### Calculated elastic constant C33, mean nearest-neighbour distance and longitudinal speed of sound for crystals of four elements

The table lists the elastic constant C33, mean nearest-neighbour distance and longitudinal speed of sound of 11 crystals of four elements, calculated with MACE-MPA-0 in MACE 0.3.16.

| crystal | structure | C33 (GPa) | mean nearest-neighbour distance (Å) | longitudinal speed of sound (km/s) |
|---|---|---|---|---|
| ZrCrMoN3 | P3m1 | 303.32 | 2.1464 | 6.52 |
| Ba2Zr3SnO9 | P4/mmm | 291.04 | 2.2851 | 6.24 |
| HfWGeC | R3m | 240.47 | 2.3067 | 4.39 |
| HfAlWC | R3m | 329.78 | 2.3225 | 5.08 |
| V2Ga2Fe3Co | R3m | 388.13 | 2.4808 | 6.26 |
| Co3Ni3CuPt | P-4m2 | 297.15 | 2.5178 | 5.61 |
| Fe7CoNi5Pd | P4mm | 245.37 | 2.5328 | 5.54 |
| MnNi9PdPt | P4mm | 264.95 | 2.5424 | 5.55 |
| AlInBiAs | P3m1 | 76.64 | 2.6694 | 3.07 |
| CaLi4Se2I2 | P4/mmm | 27.77 | 2.6808 | 3.23 |
| Cs2InAuI6 | P4/mmm | 19.36 | 3.1985 | 2.36 |

A higher elastic constant C33 generally went together with a higher longitudinal speed of sound. One exception was HfAlWC: its elastic constant C33 was higher than that of Ba2Zr3SnO9 (329.78 GPa against 291.04 GPa), yet its longitudinal speed of sound was lower (5.08 km/s against 6.24 km/s). Averaged over the 3 crystals that contain cobalt, the longitudinal speed of sound was 5.80 km/s. For the remaining crystals the mean was 4.55 km/s. Of all entries, the longitudinal speed of sound of ZrCrMoN3 was highest (6.52 km/s), and that of Cs2InAuI6 was lowest (2.36 km/s).